# Table of ionisation energy, electron affinity and minimum direct gap for sheets that contain selenium

This entry records ionisation energy, electron affinity and minimum direct gap of 7 sheets that contain selenium. The values were calculated with r2SCAN+D3(BJ)-ATM, using the unnamed plane-wave code. These calculations used structures relaxed previously with PBE+D3(BJ).

| crystal | form | ionisation energy (eV) | electron affinity (eV) | minimum direct gap (eV) |
|---|---|---|---|---|
| Sb2Se3 | 4 layers | 5.15 | 4.17 | 1.07 |
| GaInSe2 | 2 layers | 5.83 | 4.22 | 1.64 |
| BiSbTe2Se | single layer | 5.27 | 4.25 | 1.30 |
| Hf4PtSe2S8 | single layer | 6.13 | 5.04 | 1.21 |
| Hf3Se5S | 2 layers | 5.87 | 5.07 | 0.99 |
| ZrHf2Se6 | 3 layers | 5.78 | 5.16 | 0.75 |
| Sn3Se2S4 | single layer | 6.76 | 5.19 | 1.86 |

Where the electron affinity was larger, the ionisation energy was mostly higher too. Against this tendency, ZrHf2Se6 had a larger electron affinity than Hf4PtSe2S8 (5.16 eV and 5.04 eV) but a lower ionisation energy (5.78 eV and 6.13 eV). Of the crystals listed, Sn3Se2S4 had the largest electron affinity, 5.19 eV, and Sb2Se3 the smallest electron affinity, 4.17 eV.